# Values of mean nearest-neighbour distance and elastic constant C13 in a set of crystals of space group P3m1 that contain lead

For 11 crystals of space group P3m1 that contain lead, the mean nearest-neighbour distance and elastic constant C13 were calculated with MACE-MPA-0 using MACE, and the results are collected below. The mean atomic mass was obtained from the formula of each crystal, not calculated.

| crystal | mean atomic mass (u) | mean nearest-neighbour distance (Å) | C13 (GPa) |
|---|---|---|---|
| Si7PbC8 | 31 | 1.927 | 102 |
| ZrHfSnPb3O9 | 77 | 2.139 | 74 |
| Si4Ge2PbC3 | 50 | 2.146 | 32 |
| GePbC | 97 | 2.199 | 40 |
| SnPb3C4 | 99 | 2.262 | 41 |
| SiGe2Pb | 95 | 2.501 | 36 |
| ZnHgPbS3 | 95 | 2.513 | 28 |
| MgPbS2 | 74 | 2.576 | 25 |
| Mg5PbSe6 | 67 | 2.629 | 29 |
| BaAl2SiPb | 85 | 2.743 | 31 |
| MgSnPbTe3 | 122 | 3.123 | 31 |

The mean nearest-neighbour distance is usually smaller where the elastic constant C13 is higher. The trend does not hold for MgSnPbTe3 and MgPbS2, among others: MgSnPbTe3 has the higher elastic constant C13 of the two (31 GPa against 25 GPa) but a larger mean nearest-neighbour distance (3.123 Å against 2.576 Å). Si7PbC8 has the highest elastic constant C13 (102 GPa) and MgPbS2 the lowest elastic constant C13 (25 GPa).